### Crystals that contain fluorine: effective electron mass and minimum direct gap

For 12 crystals that contain fluorine, the effective electron mass and minimum direct gap were calculated with PBEsol using FLEUR MaX-R8.1, and the results are collected in the table below. Note on method: the structures were relaxed with r2SCAN ahead of, and independently of, the calculations reported here. Mean atomic masses are included for reference. They are fixed by the composition and do not come from the calculations.

\begin{tabular}{lrrrr}
\hline
crystal & structure & electron mass (mₑ) & mean atomic mass (u) & minimum direct gap (eV) \\
\hline
AlF3 & ReO3 type & 0.55 & 21.0 & 8.547 \\
K2SiF6 & Fm-3m & 0.56 & 24.5 & 7.588 \\
CaSiF6 & Fm-3m & 0.62 & 22.8 & 7.519 \\
Rb2SiF6 & Fm-3m & 0.53 & 34.8 & 7.308 \\
HfZnF6 & R-3 & 0.57 & 44.7 & 6.617 \\
CsF & rock salt & 0.41 & 76.0 & 5.655 \\
InF3 & R-3c & 0.49 & 43.0 & 4.192 \\
LiZnF3 & Pnma & 0.54 & 25.9 & 4.059 \\
ZnTlF3 & cubic perovskite & 0.52 & 65.4 & 3.910 \\
CsPbIF2 & P4/mmm & 0.23 & 101.0 & 2.041 \\
BaYSe2F & P4/mmm & 0.32 & 80.6 & 1.723 \\
Ca2PF & P-3m1 & 0.21 & 32.5 & 0.420 \\
\hline
\end{tabular}

Crystals with a larger effective electron mass tend, on the whole, to have a larger minimum direct gap as well. CaSiF6 and AlF3 illustrate an exception: the effective electron mass of CaSiF6 (0.62 mₑ) is larger than that of AlF3 (0.55 mₑ), but the minimum direct gap of CaSiF6 (7.519 eV) is smaller than that of AlF3 (8.547 eV). In the same way, although the effective electron mass of LiZnF3 (0.54 mₑ) is larger than that of CsF (0.41 mₑ), the minimum direct gap of LiZnF3 (4.059 eV) is smaller than that of CsF (5.655 eV). In terms of effective electron mass, CaSiF6 (0.62 mₑ) and Ca2PF (0.21 mₑ) mark the two ends of the range. Although the effective electron mass of Rb2SiF6 (0.53 mₑ) is close to that of ZnTlF3 (0.52 mₑ), their minimum direct gaps differ markedly: 7.308 eV against 3.910 eV. Among the crystals that contain silicon, 3 in all, the mean effective electron mass comes to 0.57 mₑ, whereas the other entries give a mean of 0.43 mₑ.